**Band gaps calculated for crystals of two elements**

We calculated the band gaps of 13 crystals of two elements with LAK, using VASP, and collect the results in the table below. Structural relaxation had been carried out separately with HSE06+D3 before the properties were computed. The column for the mean atomic mass contains values derived from the chemical formulae, not from the calculations.

\begin{tabular}{lrrr}
\hline
crystal & structure & band gap (eV) & mean atomic mass (u) \\
\hline
CO2 & P4\_2/mnm & 6.837 & 14.7 \\
CO2 & rutile & 6.840 & 14.7 \\
CO2 & Pa-3 & 7.096 & 14.7 \\
CS2 & P4\_2/mnm & 3.426 & 25.4 \\
NiO2 & CdI2 type & 1.648 & 30.2 \\
Se2C & P4\_2/mnm & 2.640 & 56.7 \\
Se2C & rutile & 2.584 & 56.7 \\
HfS2 & R-3m & 1.659 & 80.9 \\
MoSe2 & R3m & 1.130 & 84.6 \\
MoSe2 & P6\_3/mmc & 1.100 & 84.6 \\
Te2C & P4\_2/mnm & 1.147 & 89.1 \\
BiSe2 & C2/m & 1.282 & 122.3 \\
Sb2Te3 & R-3m & 0.172 & 125.3 \\
\hline
\end{tabular}

The mean atomic mass and the band gap are inversely correlated: where the mean atomic mass is higher, the band gap is usually smaller. For BiSe2 and MoSe2 (P6_3/mmc) the trend is reversed: BiSe2 has the higher mean atomic mass of the two (122.3 u against 84.6 u), while its band gap is larger (1.282 eV against 1.100 eV). With a band gap of 7.096 eV, CO2 (Pa-3) stands at the upper end of the range, while Sb2Te3, at 0.172 eV, marks the lower end. Averaged over the 4 crystals that contain oxygen, the band gap is 5.605 eV, against 1.682 eV for the others.